### Density, mean nearest-neighbour distance and bulk modulus in crystals that contain phosphorus, calculated values

Calculated data: density, mean nearest-neighbour distance and bulk modulus of 11 crystals that contain phosphorus. Method: PBE. Program: unnamed code.

| crystal | density (g/cm³) | mean nearest-neighbour distance (Å) | bulk modulus (GPa) |
|---|---|---|---|
| Hf2Ge2PI (P4mm) | 8.84 | 2.738 | 57 |
| Hf2Sn2PI (P4mm) | 9.12 | 2.885 | 89 |
| TaNbP2O10 (P4mm) | 4.72 | 1.611 | 99 |
| TaNbP2 (Imm2) | 8.74 | 2.538 | 196 |
| Ge3P4 (P6_3/m) | 3.35 | 2.366 | 49 |
| Al3GaIn2P6 (Cm) | 3.47 | 2.408 | 73 |
| GaInAsP (P3m1) | 4.80 | 2.509 | 58 |
| AlInAsP (P3m1) | 4.14 | 2.500 | 63 |
| Ga7Sb3P4 (R3) | 4.76 | 2.452 | 60 |
| In2PN (P-4m2) | 5.47 | 2.326 | 81 |
| GaP (zinc blende) | 4.01 | 2.384 | 77 |

There is a tendency here. Crystals with a higher density usually have a larger mean nearest-neighbour distance. An example that breaks the trend is In2PN, whose density of 5.47 g/cm³ is higher than the 4.14 g/cm³ of AlInAsP, but whose mean nearest-neighbour distance of 2.326 Å is smaller than the 2.500 Å of AlInAsP. TaNbP2O10 against Al3GaIn2P6 is likewise an exception. Density: 4.72 g/cm³ for TaNbP2O10, 3.47 g/cm³ for Al3GaIn2P6. Mean nearest-neighbour distance: 1.611 Å for TaNbP2O10, 2.408 Å for Al3GaIn2P6. So TaNbP2O10 has the higher density but the smaller mean nearest-neighbour distance. Crystals that contain gallium number 4. On average their density is 4.26 g/cm³. For the remaining crystals it is 6.34 g/cm³. The highest density is that of Hf2Sn2PI, at 9.12 g/cm³. The lowest density is that of Ge3P4, at 3.35 g/cm³. TaNbP2O10 and GaInAsP have nearly the same density, 4.72 g/cm³ and 4.80 g/cm³. Their mean nearest-neighbour distance differs clearly: 1.611 Å for TaNbP2O10, 2.509 Å for GaInAsP. Volumes from PBE tend to be a little too large, so densities come out a little too low.